Below are calculated values of elastic constant C33, mean nearest-neighbour distance, elastic constant C44 and density for 8 crystals that contain gold. The calculations used MACE-MPA-0 in MACE 0.3.16.

| crystal | structure | C33 (GPa) | mean nearest-neighbour distance (Å) | C44 (GPa) | density (g/cm³) |
|---|---|---|---|---|---|
| Cs2AuPI6 | P4/mmm | 16 | 3.09 | 6.3 | 5.19 |
| RbAuTe2 | P6_3/mmc | 56 | 3.09 | 6.3 | 6.67 |
| Ca2AlAuO4 | P4/mmm | 173 | 2.16 | 26.3 | 5.86 |
| Sr4Au3PtAs4 | P6_3/mmc | 77 | 2.81 | 27.3 | 7.96 |
| AgAu | P4/mmm | 124 | 2.93 | 37.5 | 14.09 |
| Co2Au3 | R-3m | 217 | 2.70 | 39.9 | 15.17 |
| Ti4Au3Ir | P4/mmm | 159 | 2.75 | 54.0 | 12.11 |
| Mn2Au3Ir3 | P-4m2 | 257 | 2.75 | 77.5 | 17.03 |

The elastic constant C33 ranges from 16 GPa for Cs2AuPI6 to 257 GPa for Mn2Au3Ir3. In this table, the elastic constant C33 tends to be lower where the mean nearest-neighbour distance is larger. Mn2Au3Ir3 and Ca2AlAuO4 do not fit the tendency. The mean nearest-neighbour distance is 2.75 Å for Mn2Au3Ir3 and 2.16 Å for Ca2AlAuO4. The elastic constant C33 is 257 GPa for Mn2Au3Ir3 and 173 GPa for Ca2AlAuO4, so the elastic constant C33 of Mn2Au3Ir3 is higher.